Crystals of space group I-4m2: calculated volume per atom and formation energy

We compute the volume per atom and formation energy of 13 crystals of space group I-4m2 with PET-MAD-S 1.6+D3(BJ), using UPET, and collect the results in the table below. Unlike the other columns, the mean atomic mass is not a calculated result. It follows from the formula alone. These results say nothing about whether all the crystals can be made, and several of them are so far only hypothetical.

```
crystal	volume per atom (Å³)	mean atomic mass (u)	formation energy (eV/atom)
Al2InBi3	33.7	132.62	0.01
Hg7Se2S5	26.7	123.03	-0.26
ZnCd2Te3	32.2	112.17	-0.54
ZnCd4Te4Se	31.9	110.44	-0.58
Zn3Te2Se	26.0	88.39	-0.65
GaIn2As2P	25.2	80.03	-0.38
MgScSe2I	29.0	70.82	-1.46
Ga8P5N3	16.4	47.17	-0.37
Si4PbC5	11.6	37.96	0.13
HfSi4C5	11.2	35.09	-0.25
ScAl2InN4	10.1	33.72	-1.21
Al2BAsP2	17.8	33.61	-0.33
Si4GeC5	10.5	24.50	-0.22
```

Of all entries, Al2InBi3 shows the largest volume per atom, at 33.7 Å³, while ScAl2InN4 shows the smallest volume per atom, at 10.1 Å³. The volume per atom and the mean atomic mass follow a common trend: where the volume per atom is larger, the mean atomic mass is usually higher too.

ZnCd4Te4Se and Hg7Se2S5 illustrate a departure: the volume per atom is 31.9 Å³ for ZnCd4Te4Se and 26.7 Å³ for Hg7Se2S5, but the mean atomic mass of ZnCd4Te4Se (110.44 u) is lower than that of Hg7Se2S5 (123.03 u). We find a further counterexample in MgScSe2I and Zn3Te2Se. With 29.0 Å³, MgScSe2I has the larger volume per atom, while Zn3Te2Se reaches 26.0 Å³. The mean atomic mass of MgScSe2I, however, is lower, at 70.82 u compared with 88.39 u for Zn3Te2Se. We split the table into the 3 crystals that contain silicon and the others. Their mean volume per atom is 11.1 Å³ and 24.9 Å³, respectively.